# Calculated band gap and effective hole mass of crystals that contain magnesium

Using GPAW 26.7.0 at the GLLB-SC level, I obtained the band gap and effective hole mass for 18 crystals that contain magnesium, as tabulated below. For the crystal structures, I relied on a prior relaxation performed with PBE. Note on the mass column: these values follow from the formulas and were not computed.

```
crystal	structure	band gap (eV)	hole mass (mₑ)	mean atomic mass (u)
MgCd2HgTe4	Cm	1.30	0.2	120
Ba2MgB6O12	R-3	9.03	3.6	26
MgZnCd2Te3Se	Pm	1.79	0.3	97
MgV2O6	C2/m	4.01	3.1	25
BaMgTeSe	R3m	3.36	0.5	92
BaMgTeS	R3m	3.37	0.6	80
Mg2Cd2P2BrCl	C2	3.27	1.2	56
MgHgS2	R3m	1.76	0.4	72
MgZn2CdSe4	P-42m	2.38	0.4	73
MgZnPbS3	Imm2	1.40	0.4	66
MgF2	rutile	12.46	1.2	21
Mg6Te3Se2S	Cm	3.79	0.7	60
Mg3Te2Se	P6_3mc	3.86	0.7	68
MgZnO2	R-3m	4.60	1.4	30
MgSnPb4Se2S4	Pm	0.65	0.2	105
Ca2Mg4Bi3Sb	Cm	1.67	0.2	93
MgZn2CdTe4	Pm	1.70	0.3	97
MgZn3SeS3	Pm	3.35	0.5	49
```

A larger effective hole mass mostly goes along with a larger band gap in this set. An exception is found for Mg2Cd2P2BrCl and BaMgTeS: the effective hole mass of Mg2Cd2P2BrCl is larger (1.2 mₑ against 0.6 mₑ), yet its band gap is smaller (3.27 eV against 3.37 eV).